Crystals of space group P3m1 that contain phosphorus and their volume per atom and density

This table covers 9 crystals of space group P3m1 that contain phosphorus. For each crystal it gives the volume per atom and density. The values come from calculations with SevenNet-0 in SevenNet.

```
crystal,volume per atom (Å³),density (g/cm³)
Na3Li3P2,19.6,1.6
Al4As3P,22.9,3.3
Al4SbPN2,15.9,3.8
AlGa3In2P6,22.6,4.0
Ga4As3P,23.0,4.8
Al2In4Sb5P,32.4,4.9
Ga3Sb2P,26.7,5.0
In4As3P,28.7,5.2
In6Sb2As3P,25.0,6.6
```

No crystal in the table has a density above that of In6Sb2As3P, which is 6.6 g/cm³. No crystal has one below that of Na3Li3P2, which is 1.6 g/cm³. Crystals with a larger volume per atom mostly have a higher density as well.

Not every pair follows the trend. For Al2In4Sb5P, the volume per atom is 32.4 Å³ and the density is 4.9 g/cm³. For In6Sb2As3P, they are 25.0 Å³ and 6.6 g/cm³. So Al2In4Sb5P has the larger volume per atom but the lower density. To get the density, divide the mean atomic mass by the volume per atom. Take the mass in u and the volume in Å³. The factor 1.6605 then converts the result to g/cm³. Averaged over the 4 crystals that contain indium, the density is 5.2 g/cm³. Averaged over the others, it is 3.7 g/cm³. In Al4As3P 3.3 g/cm³, Ga4As3P 4.8 g/cm³, In4As3P 5.2 g/cm³, one element moves down its group. The density increases every time.